Crystals of three elements compared by effective hole mass, minimum direct gap and effective electron mass

The values of effective hole mass, minimum direct gap and effective electron mass in this table are calculated, not measured. They come from LDA runs in SIESTA 5.4.2 for 13 crystals of three elements. Before these calculations, each structure had been relaxed with PBEsol. Mean atomic masses are taken from the formulas.

```
crystal	structure	hole mass (mₑ)	minimum direct gap (eV)	mean atomic mass (u)	electron mass (mₑ)
Zn3CdTe4	P6_3mc	0.2	1.09	102.4	0.08
In2BN3	P6_3mc	0.2	0.56	47.1	0.11
Ga5In2N7	I-4m2	0.3	0.89	48.3	0.11
MgZnSe2	P3m1	0.3	1.67	61.9	0.13
CdPb2Se3	P-3m1	0.3	0.49	127.3	0.21
LiGaS2	Pmn2_1	1.0	1.47	35.2	0.28
RbInS2	I-42d	0.7	1.83	66.1	0.30
KLiSe2	P6_3/mmc	0.8	0.80	51.0	0.47
SnSiO4	P2	4.6	2.06	35.1	0.51
InSbSe3	Cc	0.5	1.03	94.7	0.52
SiP2O7	P6_3/m	1.8	6.05	20.2	0.70
ZrSO	P2_13	0.6	2.93	46.4	0.84
YNbO4	P2/c	1.7	3.69	41.0	1.76
```

The effective electron mass is largest for YNbO4, with 1.76 mₑ. It is smallest for Zn3CdTe4, with 0.08 mₑ. The effective electron mass and the effective hole mass tend to rise together. Some crystals do not follow this. Compare InSbSe3 with LiGaS2. The effective electron mass of InSbSe3 is larger, at 0.52 mₑ versus 0.28 mₑ. Its effective hole mass, at 0.5 mₑ versus 1.0 mₑ, is smaller all the same. Averaged over the 4 crystals that contain oxygen, the effective electron mass is 0.95 mₑ. Averaged over all others, it is 0.25 mₑ.